### Calculated work function and surface energy: films with (111) faces

Let me start with what is in the table: 12 films with (111) faces and their work function and surface energy, each value from a GPAW calculation with PBEsol.

| crystal | crystal structure | film | work function (eV) | surface energy (J/m²) |
|---|---|---|---|---|
| Ir3Mo(111) | Cu3Au type | 8.9 Å | 5.388 | 2.64 |
| Ir(111) | fcc | 8.8 Å | 5.592 | 2.59 |
| FeCo3(111) | Cu3Au type | 8.0 Å | 5.212 | 2.52 |
| Rh(111) | fcc | 6.6 Å | 5.186 | 2.36 |
| FePt3(111) | Cu3Au type | 8.9 Å | 5.425 | 1.89 |
| TiZn3(111) | Cu3Au type | 13.4 Å | 3.991 | 1.62 |
| Pd3Sn(111) | Cu3Au type | 6.9 Å | 4.833 | 1.38 |
| HfAl3(111) | Cu3Au type | 11.7 Å | 4.458 | 1.15 |
| NiAu3(111) | Cu3Au type | 11.5 Å | 5.305 | 1.14 |
| LuIn3(111) | Cu3Au type | 5.2 Å | 3.737 | 0.89 |
| LiAl3(111) | Cu3Au type | 9.3 Å | 4.050 | 0.89 |
| Mg3Bi(111) | Cu3Au type | 15.8 Å | 3.688 | 0.53 |

Nothing in the table has a work function above that of Ir(111), 5.592 eV, or below that of Mg3Bi(111), 3.688 eV. There's a trend here: go to a larger work function and the surface energy tends to be higher too.

Not every pair fits. With 5.305 eV, NiAu3(111) has a larger work function than TiZn3(111) (3.991 eV), and still its surface energy of 1.14 J/m² is lower than that of TiZn3(111), 1.62 J/m². If you put FePt3(111) next to FeCo3(111), you see the tendency fail again. The work function of FePt3(111) is larger (5.425 eV against 5.212 eV), but its surface energy (1.89 J/m²) is lower than that of FeCo3(111) (2.52 J/m²).